Lattice parameter a and density in a set of crystals with the cubic Laves structure

For this report, the lattice parameter a and density of 12 crystals with the cubic Laves structure were calculated with PBEsol using the unnamed code, and the results are collected in the following table.

```
crystal  a (Å)  density (g/cm³)
TiBe2    6.371             3.38
NbCo2    6.646             9.54
ZrV2     7.257             6.71
ZrZn2    7.279             7.65
ZrIr2    7.347            15.94
CaIr2    7.485            13.45
ScAl2    7.527             3.08
LaRu2    7.601            10.32
BiAu2    7.944            15.97
PbAu2    7.953            15.88
Mg2Sn    8.238             3.98
CsBi2    9.627             8.20
```

Of all the crystals in the table, CsBi2 has the largest lattice parameter a at 9.627 Å, while TiBe2 has the smallest lattice parameter a at 6.371 Å. There is no clear link between the lattice parameter a and the density in the data collected here. Although the lattice parameter a of ScAl2 (7.527 Å) is almost equal to that of LaRu2 (7.601 Å), the two crystals differ clearly in density, with 3.08 g/cm³ and 10.32 g/cm³.